Densities of states near the Fermi level in a set of crystals of space group R-3m

This table covers densities of states near the Fermi level for 12 crystals of space group R-3m. The numbers come from calculations. They were run in GPAW with PBEsol. Before these calculations, the structures were relaxed. The method for that step was PBE. The mean atomic mass is not a calculated result. It follows from the formula.

| crystal | mean atomic mass (u) | DOS within 0.2 eV of the Fermi level (states/eV per atom) |
|---|---|---|
| Cu3Au3Sn2 | 127.37 | 0.266 |
| KCu4As2 | 63.30 | 0.285 |
| InCd2Ag4Pd | 109.69 | 0.294 |
| NiPdSi4 | 46.24 | 0.345 |
| CaLi4HgSn2 | 63.23 | 0.355 |
| CoAuSi4 | 61.37 | 0.361 |
| HfNbGe2 | 104.16 | 0.575 |
| FeCoSi4 | 37.85 | 0.597 |
| SnBi | 163.84 | 0.606 |
| HfVGe2 | 93.67 | 0.733 |
| MnPd | 80.68 | 0.738 |
| Mn2CdFe4Ge | 64.79 | 1.439 |

Mn2CdFe4Ge has the highest density of states near the Fermi level in the table, at 1.439 states/eV per atom. Cu3Au3Sn2 has the lowest, at 0.266 states/eV per atom. The mean atomic mass and the density of states near the Fermi level show no clear relation in this table. Consider the crystals that contain germanium. There are 3 of them. On average their density of states near the Fermi level is 0.916 states/eV per atom, against 0.427 states/eV per atom for the others.